Table of mean nearest-neighbour distance and formation energy for crystals that contain barium

Here we list mean nearest-neighbour distance and formation energy for 8 crystals that contain barium. The calculations used PBEsol and were run in GPAW.

| crystal | structure | mean nearest-neighbour distance (Å) | formation energy (eV/atom) |
|---|---|---|---|
| BaWO4 | I4_1/a | 1.941 | -2.680 |
| BaSrGe2O6 | P4/mmm | 2.081 | -2.263 |
| BaCaHfSnO6 | I-4 | 2.172 | -2.835 |
| BaSn2PbO6 | I4mm | 2.175 | -1.879 |
| BaS2 | C2/c | 2.455 | -1.483 |
| Ba2AsPBr2 | Pc | 2.783 | -1.009 |
| Ba2Hf2As3Br3 | P-6m2 | 2.853 | -1.247 |
| BaCd2Sb2 | P-3m1 | 2.988 | -0.534 |

Sorting by mean nearest-neighbour distance roughly sorts by formation energy too. Crystals with a larger mean nearest-neighbour distance mostly have a higher formation energy. The trend does not hold for BaCaHfSnO6 and BaWO4. Mean nearest-neighbour distance: 2.172 Å for BaCaHfSnO6, 1.941 Å for BaWO4. Formation energy: -2.835 eV/atom for BaCaHfSnO6, -2.680 eV/atom for BaWO4. So BaCaHfSnO6 has the larger mean nearest-neighbour distance, but its formation energy is lower. The mean nearest-neighbour distance is largest for BaCd2Sb2 and smallest for BaWO4. The values are 2.988 Å and 1.941 Å. The calculations cannot tell whether each crystal can be made. Some of them are known only from calculations.